The table below lists the calculated formation energy and volume per atom of 10 crystals that contain gold, obtained with rev-vdW-DF2 in VASP 6.6.1. The mean atomic mass is not a calculated result: it follows directly from the formula.

```
crystal,structure,formation energy (eV/atom),volume per atom (Å³),mean atomic mass (u)
AuPb2SbTe5,P3m1,-0.1519,31.01,152.35
InAuBrCl,Amm2,-0.5305,24.99,106.79
LiAuWCl6,R3,-0.9186,22.46,66.72
LiAuReCl6,R3,-0.8414,22.44,66.98
AlAuS2,P4/mmm,-0.4085,17.49,72.02
CuAu7,Fm-3m,0.0007,16.93,180.29
Cu2AgAu,I4/mmm,-0.0016,14.59,107.98
AgAu3O8,Amm2,0.0946,13.27,68.90
BeAu2SiC2,P-6m2,0.6868,13.21,75.84
AgAu3C8,Amm2,2.2300,12.82,66.24
```

Volume per atom and formation energy tend to move in opposite directions here, a larger volume per atom mostly coming with a lower formation energy. Against the tendency, AuPb2SbTe5 combines a larger volume per atom than LiAuReCl6 (31.01 Å³ against 22.44 Å³) with a formation energy that is higher (-0.1519 eV/atom against -0.8414 eV/atom). The 3 crystals that contain silver have a mean volume per atom of 13.56 Å³. The others average 21.22 Å³. At the top of the range stands AuPb2SbTe5, with a volume per atom of 31.01 Å³. At the bottom stands AgAu3C8, with 12.82 Å³.